**Calculated electron affinity and ionisation energy for films with (110) faces**

We calculated electron affinity and ionisation energy for 13 films with (110) faces with rSCAN, using VASP. The table gives the results. All structures had been relaxed with PBEsol before these calculations.

| crystal | crystal structure | film | electron affinity (eV) | ionisation energy (eV) |
|---|---|---|---|---|
| Al5B2N7(110) | – | 11 Å, B at the surface | 5.06 | 6.79 |
| AlN(110) | – | 11 Å, Al at the surface | 2.82 | 5.88 |
| CsI(110) | CsCl type | 15.9 Å | 1.10 | 5.21 |
| AlAgSe2(110) | I-42d | 10.4 Å | 4.02 | 6.08 |
| BN(110) | zinc blende | 7.6 Å | 3.86 | 6.90 |
| SiC(110) | zinc blende | 12.3 Å, H-capped | 3.13 | 5.33 |
| KHS(110) | Pmc2_1 | 4.1 Å | 1.01 | 4.52 |
| SiO2(110) | I-42d | 8.8 Å | 4.35 | 8.57 |
| V2Cd2O7(110) | C2/m | 5.4 Å | 4.73 | 7.68 |
| TiPtGe(110) | half-Heusler | 12.5 Å | 4.26 | 4.47 |
| C(110) | diamond | 22.7 Å, H-capped | 0.71 | 3.03 |
| ZrO2(110) | I4_1/amd | 7.1 Å | 2.41 | 6.20 |
| Sc2Al5N7(110) | – | 11 Å, Sc at the surface | 1.79 | 3.62 |

- In most cases, the ionisation energy increases as the electron affinity does.
- An exception: the electron affinity of TiPtGe(110) is larger than that of ZrO2(110) (4.26 eV against 2.41 eV), whereas its ionisation energy is lower (4.47 eV against 6.20 eV).
- Of the crystals listed, Al5B2N7(110) has the largest electron affinity (5.06 eV) and C(110) the smallest electron affinity (0.71 eV).